What follows is a table of 15 crystals with the cubic perovskite structure that contain oxygen. The degree of spin polarisation near the Fermi level, density, maximum atomic spin moment and lattice parameter a in it were calculated at the r2SCAN level with VASP 6.6.1.

| crystal | degree of spin polarisation (%) | density (g/cm³) | max. spin moment of an atom (μB) | a (Å) |
|---|---|---|---|---|
| RuBiO3 | 73.6 | 9.60 | 0.864 | 3.9564 |
| VPbO3 | 99.9 | 8.71 | 1.070 | 3.8782 |
| CaRuO3 | 66.3 | 5.30 | 1.505 | 3.8996 |
| RuPbO3 | 51.3 | 9.53 | 1.588 | 3.9600 |
| MgCrO3 | 100.0 | 4.05 | 1.953 | 3.7083 |
| VAlO3 | 100.0 | 4.50 | 2.192 | 3.5939 |
| CrPbO3 | 99.9 | 8.90 | 2.194 | 3.8550 |
| NdGaO3 | 99.9 | 7.67 | 2.732 | 3.8416 |
| TiVO3 | 100.0 | 4.40 | 2.753 | 3.8119 |
| GaFeO3 | 22.6 | 5.61 | 2.988 | 3.7180 |
| CaFeO3 | 11.7 | 4.52 | 3.161 | 3.7536 |
| InFeO3 | 28.9 | 6.75 | 3.203 | 3.7756 |
| BaFeO3 | 71.1 | 6.54 | 3.454 | 3.9407 |
| BiFeO3 | 43.5 | 8.96 | 3.620 | 3.8696 |
| LaMnO3 | 99.7 | 6.78 | 3.725 | 3.8987 |

Of all the entries, MgCrO3 has the lowest density (4.05 g/cm³), while RuBiO3 has the highest (9.60 g/cm³). There is a general tendency for the lattice parameter a to be larger when the density is higher, but it is a tendency, not a strict rule. CrPbO3 and BaFeO3 go against the trend. The density is higher for CrPbO3 (8.90 g/cm³ versus 6.54 g/cm³), but the lattice parameter a of CrPbO3 (3.8550 Å) is smaller than that of BaFeO3 (3.9407 Å). Likewise, NdGaO3 does not follow the pattern when compared with CaRuO3. Its density is higher, at 7.67 g/cm³ against 5.30 g/cm³, while its lattice parameter a, at 3.8416 Å, is smaller than that of CaRuO3, which is 3.8996 Å. Splitting the table helps here: 3 crystals contain lead, with a mean density of 9.05 g/cm³, while the others average 6.22 g/cm³.